The table below lists the change in volume per atom, distance to the site's neighbours and substitution energy of 10 sulfur-doped crystals. All values were calculated with MACE-MPA-0 in MACE.

\begin{tabular}{lrrrrr}
\hline
crystal & crystal structure & defect & change in volume (\%) & mean distance to neighbours (Å) & substitution energy (eV) \\
\hline
W2MoN3 & P-6m2 & S-doped, cell of 24 atoms & 3.384 & 2.292 & 2.1 \\
GaCuSe2 & I-42d & S-doped, cell of 32 atoms & -1.012 & 2.334 & -0.1 \\
Li7TaO6 & R3 & S-doped, cell of 56 atoms & 3.333 & 2.308 & 3.8 \\
Li16Nb2N8O & R-3 & S-doped, cell of 27 atoms & 6.485 & 2.378 & 0.0 \\
Al2GaN3 & C222 & S-doped, cell of 24 atoms & 5.852 & 2.254 & 1.8 \\
NaSnP & Cmc2\_1 & S-doped, +1\% biaxial strain in the (10-10) plane, cell of 24 atoms & -0.183 & 2.837 & -0.8 \\
MgCdPI & P3m1 & S-doped, −1\% biaxial strain in the (0001) plane, cell of 36 atoms & 0.917 & 2.589 & -1.3 \\
Hf5C2N3 & R-3m & S-doped, cell of 30 atoms & 2.789 & 2.476 & 1.5 \\
ScTaC2 & R-3m & S-doped, cell of 28 atoms & 2.515 & 2.445 & -1.0 \\
BaAl5O9 & P6\_3/mmc & S-doped, cell of 30 atoms & 3.991 & 2.225 & 2.7 \\
\hline
\end{tabular}

- Of all the crystals in the table, S-doped Li7TaO6 has the highest substitution energy, at 3.8 eV, and S-doped MgCdPI has the lowest substitution energy, at -1.3 eV.
- There is a tendency in the table: where the distance to the site's neighbours is larger, the substitution energy is usually lower. It is a tendency, not a strict law, so some crystals may not follow it.
- S-doped Li7TaO6 does not follow this pattern. Its distance to the site's neighbours of 2.308 Å is larger than the 2.254 Å of S-doped Al2GaN3, yet its substitution energy, 3.8 eV, is higher than that of S-doped Al2GaN3 (1.8 eV).
- The 3 crystals that contain oxygen have a mean substitution energy of 2.2 eV, while the rest have a mean of 0.3 eV.

We treat the defects as neutral, and we give their energies for an exchange of atoms with the pure elements.